Using VASP with r2SCAN, we computed the minimum direct gaps of 17 crystals of two elements. The table gives the values. We did not relax the structures again. They had been relaxed earlier with PBEsol. The mean atomic mass in the table was taken from the formula, not calculated.

```
crystal          mean atomic mass (u)  minimum direct gap (eV)
B6As (R-3m)                        20                    2.968
Al2O3 (R-3c)                       20                    7.039
Na2S (P6_3/mmc)                    26                    2.506
KF (rock salt)                     29                    6.964
ZrO2 (P4_2/nmc)                    41                    4.696
ZrO2 (Pca2_1)                      41                    4.527
SnO2 (P2_1)                        50                    2.684
SiSe2 (C2)                         62                    1.970
BaS2 (Cmcm)                        67                    2.184
HfO2 (C2/m)                        70                    5.804
Ag2S (Cmcm)                        83                    1.450
RuSe2 (Pa-3)                       86                    0.624
RuSe2 (Pnnm)                       86                    1.321
CdAs2 (I4_122)                     87                    1.192
In4Se3 (Pnnm)                      99                    0.280
RuTe2 (Pnnm)                      119                    1.251
PtI2 (P2_1/c)                     150                    1.221
```

The minimum direct gap was largest for Al2O3 (7.039 eV) and smallest for In4Se3 (0.280 eV). In most cases, the crystals with the higher mean atomic mass showed the smaller minimum direct gap. The trend did not hold for HfO2 and Na2S: HfO2 had the higher mean atomic mass (70 u, against 26 u for Na2S), but its minimum direct gap, 5.804 eV, was larger than that of Na2S, 2.506 eV. The trend also failed for RuTe2 and RuSe2 (Pa-3). Although RuTe2 had a higher mean atomic mass than RuSe2 (Pa-3) (119 u vs. 86 u), the minimum direct gap of RuTe2 (1.251 eV) was larger than that of RuSe2 (Pa-3) (0.624 eV).